## The maximum shift of a host atom, outward shift of the neighbours and defect formation energy of indium vacancies

We calculated the maximum shift of a host atom, outward shift of the neighbours and defect formation energy for 13 indium vacancies with PET-OMAD-S in UPET. The results are given in the table.

| crystal | crystal structure | defect | max. shift of a host atom (Å) | mean outward shift of neighbours (Å) | defect formation energy (eV) |
|---|---|---|---|---|---|
| In3AsP2 | P3m1 | In vacancy (site 6 of 6), cell of 35 atoms | 0.502 | -0.243 | 3.9 |
| GaIn2AsP2 | P3m1 | In vacancy (next to 3 As and 1 P), cell of 23 atoms | 0.290 | -0.264 | 3.1 |
| La3InC | Pm-3m | In vacancy, cell of 39 atoms | 0.126 | 0.126 | 2.4 |
| In2GeTe4 | – | In vacancy, sheet, cell of 27 atoms | 0.592 | -0.229 | 2.2 |
| InP | rock salt | In vacancy, cell of 31 atoms | 0.129 | 0.129 | 2.2 |
| In3Ni2 | P-3m1 | In vacancy (6-fold site), cell of 29 atoms | 0.210 | 0.062 | 2.0 |
| InAuPd3Sn | P3m1 | In vacancy, cell of 35 atoms | 0.486 | -0.044 | 1.7 |
| RbIn2Au4 | I4/mcm | In vacancy, cell of 27 atoms | 0.087 | -0.016 | 1.6 |
| RbIn6Au4 | P-6m2 | In vacancy (11-fold site), cell of 32 atoms | 0.184 | -0.054 | 1.1 |
| In3Au2Sn | R3m | In vacancy (site 3 of 3), cell of 23 atoms | 0.141 | 0.051 | 0.8 |
| In7Bi | P-6m2 | In vacancy (site 3 of 3), cell of 23 atoms | 0.041 | -0.032 | 0.5 |
| InBP2 | R3m | In vacancy, cell of 27 atoms | 0.697 | -0.461 | -0.3 |
| TaNbIn2N4 | P-6m2 | In vacancy, cell of 31 atoms | 0.107 | 0.106 | -1.1 |

Of all entries, the In vacancy in InBP2 had the largest maximum shift of a host atom (0.697 Å) and the In vacancy in In7Bi the smallest maximum shift of a host atom (0.041 Å). When the crystals were compared by maximum shift of a host atom and by outward shift of the neighbours, a larger maximum shift of a host atom was mostly matched by a smaller outward shift of the neighbours. Comparing the In vacancy in InP with the In vacancy in In7Bi gave a counterexample. The maximum shift of a host atom of the In vacancy in InP, 0.129 Å, was larger than that of the In vacancy in In7Bi, 0.041 Å, whereas its outward shift of the neighbours, 0.129 Å, was larger than the -0.032 Å found for the In vacancy in In7Bi.

All defects were taken as neutral. Their energies referred to atoms exchanged with the pure elements.